Calculated effective electron mass, effective hole mass, minimum direct gap and density of crystals of two elements

We calculated the effective electron mass, effective hole mass, minimum direct gap and density of 8 crystals of two elements with AM05 in ABINIT. The results are collected in the table.

| crystal | structure | electron mass (mₑ) | hole mass (mₑ) | minimum direct gap (eV) | density (g/cm³) |
|---|---|---|---|---|---|
| ZnS | zinc blende | 0.17 | 0.4 | 2.2 | 4.194 |
| BeSe | wurtzite | 0.39 | 0.4 | 4.0 | 4.308 |
| BeS | wurtzite | 0.42 | 0.6 | 5.1 | 2.397 |
| Li2S | antifluorite | 0.40 | 0.7 | 4.3 | 1.655 |
| BaO | rock salt | 0.48 | 1.0 | 2.0 | 6.020 |
| BeO | wurtzite | 0.60 | 1.0 | 7.6 | 3.021 |
| SnO2 | rutile | 0.19 | 1.4 | 1.0 | 6.859 |
| BaO2 | I4/mmm | 0.55 | 3.1 | 2.1 | 5.639 |

- As a tendency, the minimum direct gap is smaller for the crystals with a higher density.
- BeO does not follow this tendency: its density is higher than that of Li2S (3.021 g/cm³ compared with 1.655 g/cm³), yet its minimum direct gap is larger (7.6 eV compared with 4.3 eV).
- Of the crystals in the table, 3 contain sulfur. Their mean density is 2.749 g/cm³, while the others average 5.169 g/cm³.
- Among these crystals, the density is highest for SnO2, at 6.859 g/cm³, and lowest for Li2S, at 1.655 g/cm³.